The data set covers 12 point defects in crystals that contain strontium. For each of them the table gives the substitution energy and density of states near the Fermi level, calculated with r2SCAN in VASP 6.6.1.

| crystal | crystal structure | defect | substitution energy (eV) | DOS within 0.4 eV of the Fermi level (states/eV per atom) |
|---|---|---|---|---|
| SrRuO3 | Imma | F-doped, cell of 30 atoms | -0.71 | 0.305 |
| SrPd5 | P6/mmm | Ba-doped, cell of 36 atoms | 0.13 | 0.812 |
| SrNi2Ge | P6_3/mmc | Ag-doped, cell of 32 atoms | 0.75 | 0.565 |
| SrCd | CsCl type | Ba-doped, cell of 32 atoms | 0.03 | 0.710 |
| Sr2AlGa3Au4 | C222 | Ag-doped, cell of 30 atoms | 1.08 | 0.408 |
| SrPd3O4 | Pm-3n | P-doped, cell of 32 atoms | 3.01 | 0.245 |
| KSrNbPO6 | F-43m | Sc-doped, cell of 40 atoms | -5.00 | 0.260 |
| Sr3CrN3 | P6_3/m | Fe-doped, cell of 28 atoms | 1.03 | 0.203 |
| SrGa2Au2 | Cmme | Hg-doped, cell of 30 atoms | 0.56 | 0.411 |
| SrHfB2C2 | P-3m1 | O-doped, cell of 24 atoms | -0.65 | 0.204 |
| Sr2Sc2As2C | P-6m2 | P-doped, cell of 28 atoms | -3.46 | 0.281 |
| SrPt2 | cubic Laves | Ba-doped, cell of 24 atoms | 0.29 | 0.521 |

The density of states near the Fermi level ranges from 0.203 states/eV per atom for Fe-doped Sr3CrN3 up to 0.812 states/eV per atom for Ba-doped SrPd5. The substitution energy and the density of states near the Fermi level appear unrelated in this set of crystals. Of the crystals in the table, 3 contain oxygen. Their mean density of states near the Fermi level is 0.270 states/eV per atom, while the others average 0.457 states/eV per atom.

The defects are neutral, and their energies are for atoms exchanged with the pure elements.